Below you will find 7 crystals that contain titanium with their volume per atom, degree of spin polarisation near the Fermi level and maximum atomic spin moment, all of them computed with PBEsol in Quantum ESPRESSO.

| crystal | volume per atom (Å³) | degree of spin polarisation (%) | max. spin moment of an atom (μB) |
|---|---|---|---|
| KTiSeO (Pmm2) | 23.066 | 95.40 | 0.570 |
| KTiPI (R3m) | 25.801 | 91.46 | 0.700 |
| TiAlInP3 (P3m1) | 22.310 | 42.94 | 0.570 |
| Ba2TiVO6 (P4/mmm) | 12.272 | 39.40 | 0.468 |
| TiAu2 (I4/mmm) | 16.410 | 31.25 | 0.227 |
| Ti2O3 (R3m) | 10.730 | 15.17 | 0.448 |
| Ti3GaO6 (R3) | 10.155 | 7.89 | 0.191 |

Of all the crystals here, KTiPI has the largest volume per atom (25.801 Å³), while Ti3GaO6 has the smallest (10.155 Å³). As a rule, a larger volume per atom goes with a higher degree of spin polarisation near the Fermi level in this table, with some exceptions. KTiPI and KTiSeO go against this. The volume per atom of KTiPI is larger (25.801 Å³ against 23.066 Å³), but its degree of spin polarisation near the Fermi level is lower than that of KTiSeO (91.46 % against 95.40 %).